## Films that contain hydrogen: band gap and surface energy

For 9 films that contain hydrogen, the table gives the band gap and surface energy that r2SCAN calculations in GPAW yield.

| crystal | crystal structure | film | band gap (eV) | surface energy (J/m²) |
|---|---|---|---|---|
| SrGaSiH(11-20) | P3m1 | 6.2 Å | 0.00 | 0.9 |
| BaH2(100) | Pnma | 13.3 Å | 3.25 | 0.4 |
| NaHS(010) | P2_1/m | 9.0 Å | 3.81 | 0.3 |
| YH2Cl(11-20) | P6/mmm | 15.2 Å | 1.38 | 0.6 |
| Li2HCl(11-20) | R-3m | 11.6 Å | 4.23 | 0.3 |
| TiH2(111) | fluorite | 15.2 Å | 0.00 | 1.3 |
| InHO2(100) | Pmn2_1 | 10.0 Å | 2.18 | 1.4 |
| PbHBrO(100) | Pnma | 7.3 Å | 3.31 | 0.4 |
| NaH(001) | rock salt | 12.0 Å | 3.83 | 0.2 |

The band gap and the surface energy tend to move in opposite directions: a larger band gap usually comes with a lower surface energy. Compare InHO2(100) with SrGaSiH(11-20): the band gap is 2.18 eV for InHO2(100) and 0.00 eV for SrGaSiH(11-20), while the surface energy is 1.4 J/m² and 0.9 J/m². So the crystal with the larger band gap here has the higher surface energy. The lowest surface energy belongs to NaH(001) (0.2 J/m²), the highest surface energy to InHO2(100) (1.4 J/m²).